Below are 8 crystals of three elements with their effective hole mass, formation energy and effective electron mass, calculated with LDA using SIESTA.

| crystal | structure | hole mass (mₑ) | formation energy (eV/atom) | electron mass (mₑ) |
|---|---|---|---|---|
| CsNa2Sb | Heusler | 0.200 | -0.502 | 0.24 |
| BaMg2Bi2 | P-3m1 | 0.126 | -0.699 | 0.05 |
| SiSn3S8 | R-3m | 0.669 | -0.606 | 0.40 |
| ZrGeO4 | Cmmm | 1.628 | -2.820 | 0.36 |
| YAgF4 | R-3m | 3.102 | -3.346 | 0.55 |
| AlIn4P5 | R3m | 0.181 | -0.272 | 0.08 |
| HfSiO4 | P321 | 1.415 | -3.281 | 0.99 |
| Sc3InN4 | Cmmm | 0.412 | -1.938 | 0.25 |

On the whole, the formation energy drops as the effective hole mass rises, though not in every case. The tendency does not hold for CsNa2Sb and BaMg2Bi2. With 0.200 mₑ, CsNa2Sb has a larger effective hole mass than BaMg2Bi2 (0.126 mₑ), while its formation energy, -0.502 eV/atom, is higher than that of BaMg2Bi2 (-0.699 eV/atom). The highest formation energy belongs to AlIn4P5 (-0.272 eV/atom), the lowest formation energy to YAgF4 (-3.346 eV/atom).